Using VASP with PBE, we calculated the density of states near the Fermi level, work function and mean nearest-neighbour distance of 8 films with (110) faces. The table summarises these values.

| crystal | crystal structure | film | DOS within 0.2 eV of the Fermi level (states/eV per atom) | work function (eV) | mean nearest-neighbour distance (Å) |
|---|---|---|---|---|---|
| ZrTa2C3(110) | – | 10 Å, Zr at the surface | 0.34 | 2.906 | 2.20 |
| ZrHfCN(110) | P4/mmm | 6.9 Å | 0.28 | 2.887 | 2.25 |
| InN(110) | rock salt | 11.7 Å | 0.18 | 4.462 | 2.30 |
| FeRu(110) | – | 8 Å, Ru at the surface | 1.30 | 5.206 | 2.45 |
| AlNi(110) | – | 12 Å, Al at the surface | 0.49 | 4.777 | 2.47 |
| FeRh(110) | CsCl type | 12.8 Å | 0.92 | 4.757 | 2.57 |
| HfPd2(110) | – | 10 Å, Pd at the surface | 0.55 | 4.280 | 2.72 |
| TaMo(110) | – | 9 Å, Ta at the surface | 0.68 | 4.774 | 2.73 |

For the work function, the two extremes are FeRu(110), at 5.206 eV, and ZrHfCN(110), at 2.887 eV. Crystals with a larger work function mostly have a higher density of states near the Fermi level as well, although this is a tendency rather than a strict rule. Not every pair follows this. Although InN(110) has a larger work function than ZrTa2C3(110) (4.462 eV against 2.906 eV), its density of states near the Fermi level is lower (0.18 states/eV per atom against 0.34 states/eV per atom).